### Formation energy, maximum atomic spin moment, volume per atom and band gap on the k-point mesh of crystals that contain cobalt: Calculated Values

For 11 crystals that contain cobalt, the formation energy, maximum atomic spin moment, volume per atom and band gap on the k-point mesh were calculated with PBE+U using VASP 6.6.1, and the table gives the results. Gaps under 0.1 eV are given as zero.

\begin{tabular}{lrrrrr}
\hline
crystal & structure & formation energy (eV/atom) & max. spin moment of an atom (μB) & volume per atom (Å³) & gap on the k-point mesh (eV) \\
\hline
GdAl3GaCo & Pmma & -0.51 & 6.92 & 17.2 & 0.0 \\
Rb4Mn3CoF12 & I4/mmm & -2.93 & 4.67 & 15.6 & 2.8 \\
Sr2CoGe2O7 & P-42\_1m & -2.52 & 2.69 & 15.4 & 2.2 \\
K2NaCoF6 & I4/mmm & -2.79 & 3.27 & 14.8 & 2.2 \\
CsCrCoO4 & Pmmn & -1.77 & 2.13 & 14.6 & 0.5 \\
Sr3VCoO6 & R-3c & -2.66 & 2.68 & 13.8 & 1.2 \\
VMn4CoO8 & P-1 & -2.04 & 4.57 & 11.8 & 1.4 \\
NaCo3O2F6 & P2\_1/c & -2.09 & 3.14 & 11.5 & 1.3 \\
Na3Cr2Co2O8 & Pmmn & -1.87 & 2.83 & 10.9 & 0.0 \\
Co5Cu3O8 & C2/m & -1.09 & 2.67 & 10.1 & 0.5 \\
Li3Fe2CoO6 & C2/m & -1.89 & 4.28 & 9.0 & 2.2 \\
\hline
\end{tabular}

Split by whether they contain fluorine, the crystals differ in mean band gap on the k-point mesh: 2.1 eV for those 3, 1.0 eV for the others. In most pairs, the crystal with the larger band gap on the k-point mesh has the lower formation energy. Li3Fe2CoO6 and Sr3VCoO6 run against this tendency: Li3Fe2CoO6 has the larger band gap on the k-point mesh (2.2 eV against 1.2 eV), yet its formation energy is higher, -1.89 eV/atom against -2.66 eV/atom.